The table below lists the density of states near the Fermi level and elastic constant C13 of 11 crystals of space group I4/mmm, which I calculated with PBEsol in GPAW 26.7.0.

\begin{tabular}{lrr}
\hline
crystal & DOS within 0.2 eV of the Fermi level (states/eV per atom) & C13 (GPa) \\
\hline
TiH2 & 0.4 & 129.70 \\
HfH2 & 0.2 & 128.03 \\
ZrH2 & 0.2 & 115.88 \\
Zr2HfN3 & 0.3 & 109.73 \\
CuAgSn & 0.3 & 78.23 \\
NbAs2 & 0.5 & 76.93 \\
In3AsP2 & 0.5 & 36.00 \\
Mg & 0.4 & 35.30 \\
Ge & 0.4 & 33.32 \\
BaMg4 & 0.8 & 24.04 \\
Ca & 1.5 & 15.56 \\
\hline
\end{tabular}

The elastic constant C13 ranged from 15.56 GPa for Ca up to 129.70 GPa for TiH2. There was a general tendency for a higher elastic constant C13 to go with a lower density of states near the Fermi level. This did not hold for TiH2 compared with Zr2HfN3. With a higher elastic constant C13 of 129.70 GPa against 109.73 GPa, TiH2 still had a higher density of states near the Fermi level, 0.4 states/eV per atom against 0.3 states/eV per atom. NbAs2 and Ge broke the trend as well: NbAs2 had the higher elastic constant C13 (76.93 GPa against 33.32 GPa), yet its density of states near the Fermi level was higher than that of Ge (0.5 states/eV per atom against 0.4 states/eV per atom). Taking only the 3 crystals that contain hydrogen, I got a mean elastic constant C13 of 124.54 GPa. The others gave a mean of 51.14 GPa.